Shear modulus and Debye temperature of crystals of two elements

Here we compare 10 crystals of two elements by their shear modulus and Debye temperature. All values come from calculations with r2SCAN in GPAW 26.7.0.

```
crystal	structure	shear modulus (GPa)	elastic Debye temperature (K)
CsBr	CsCl type	9	141.54
LaS	rock salt	42	310.17
Si3As4	P-43m	46	391.80
TiZn3	Cu3Au type	48	357.48
ZnS	rock salt	53	425.99
HfIr	P4/mmm	71	258.23
NiH	rock salt	74	553.27
CoGe2	I4/mcm	78	426.02
TiNi3	Cu3Au type	110	541.36
Al2Ru	I4/mmm	134	636.33
```

Of all entries, Al2Ru has the highest Debye temperature, at 636.33 K, and CsBr the lowest Debye temperature, at 141.54 K. As a rule, the Debye temperature is higher where the shear modulus is higher. HfIr runs against this tendency: its shear modulus is higher than that of Si3As4 (71 GPa against 46 GPa), yet its Debye temperature is lower (258.23 K against 391.80 K).